# Fermi velocity, density, density of states near the Fermi level and volume per atom of crystals of two elements

Calculated values of Fermi velocity, density, density of states near the Fermi level and volume per atom are given for 12 crystals of two elements. All calculations were carried out in VASP 6.6.1 at the PBE level.

```
crystal  structure  mean Fermi velocity (×10⁵ m/s)  density (g/cm³)  DOS within 0.2 eV of the Fermi level (states/eV per atom)  volume per atom (Å³)
IrRu3         Imm2                             5.8            14.76                                                      0.838                 13.93
W3Mo          Immm                             7.3            16.72                                                      0.497                 16.07
ZrAu2       I4/mmm                             2.5            14.10                                                      0.586                 19.04
IrMo3         Pmm2                             3.6            12.87                                                      1.062                 15.48
HfP      NiAs type                             4.4             9.43                                                      0.534                 18.45
Al2Co    CdI2 type                             4.6             4.56                                                      0.604                 13.69
InS      rock salt                             7.4             5.29                                                      0.511                 23.05
NbW           Imma                             6.6            13.53                                                      0.616                 16.99
TiAl     NiAs type                             3.0             3.71                                                      1.193                 16.77
Li3Ga        Fm-3m                             8.1             2.35                                                      0.400                 16.00
Ag3Sb         Pmm2                             9.4             9.18                                                      0.292                 20.14
Nb2W     CdI2 type                             4.8            11.84                                                      0.949                 17.28
```

Among the listed crystals, the Fermi velocity of Ag3Sb is highest and that of ZrAu2 is lowest, with 9.4 ×10⁵ m/s and 2.5 ×10⁵ m/s respectively. The Fermi velocity and the density of states near the Fermi level largely run in opposite directions: the higher the density of states near the Fermi level, the lower the Fermi velocity in most cases. One deviation is found for Nb2W and ZrAu2. The density of states near the Fermi level is 0.949 states/eV per atom for Nb2W and 0.586 states/eV per atom for ZrAu2, while the Fermi velocity is 4.8 ×10⁵ m/s and 2.5 ×10⁵ m/s, so the Fermi velocity of Nb2W is higher despite its higher density of states near the Fermi level. Likewise, a higher density of states near the Fermi level is obtained for IrRu3 than for HfP (0.838 states/eV per atom against 0.534 states/eV per atom), while the Fermi velocity of IrRu3, at 5.8 ×10⁵ m/s, is higher than the 4.4 ×10⁵ m/s computed for HfP.